# Films with (11-20) faces that contain carbon: electron affinity, band gap and ionisation energy

Calculations with PBEsol, carried out in VASP, provide the electron affinity, band gap and ionisation energy of the 10 films with (11-20) faces that contain carbon listed in the table below.

```
crystal           crystal structure              film  electron affinity (eV)  band gap (eV)  ionisation energy (eV)
Rb4PdPtC4(11-20)              P-3m1             5.3 Å                   0.585          0.829                   1.414
SnC(11-20)                 wurtzite  10.7 Å, H-capped                   2.605          1.933                   4.538
GeSiC2(11-20)                   R3m   7.9 Å, H-capped                   2.718          2.072                   4.791
Sc3C2F(11-20)                 P-3m1             5.0 Å                   3.205          0.241                   3.446
VAlC2(11-20)                    R3m             9.8 Å                   3.868          0.750                   4.619
ZnSiCS(11-20)                   R3m             8.2 Å                   4.099          0.754                   4.853
Si2Ge2SnC(11-20)               P3m1             3.8 Å                   4.354          0.564                   4.918
SiGe5C2(11-20)                 P3m1             7.2 Å                   4.356          0.334                   4.690
Si4C(11-20)                     R3m             3.5 Å                   4.493          0.538                   5.031
Si6SnC(11-20)                   R3m             3.7 Å                   4.553          0.181                   4.734
```

Among these crystals, the electron affinity is largest for Si6SnC(11-20) (4.553 eV) and smallest for Rb4PdPtC4(11-20) (0.585 eV). On the whole, the electron affinity is smaller where the band gap is larger. Si2Ge2SnC(11-20) departs from this tendency: its band gap is larger than that of Sc3C2F(11-20) (0.564 eV against 0.241 eV), yet its electron affinity is larger (4.354 eV against 3.205 eV).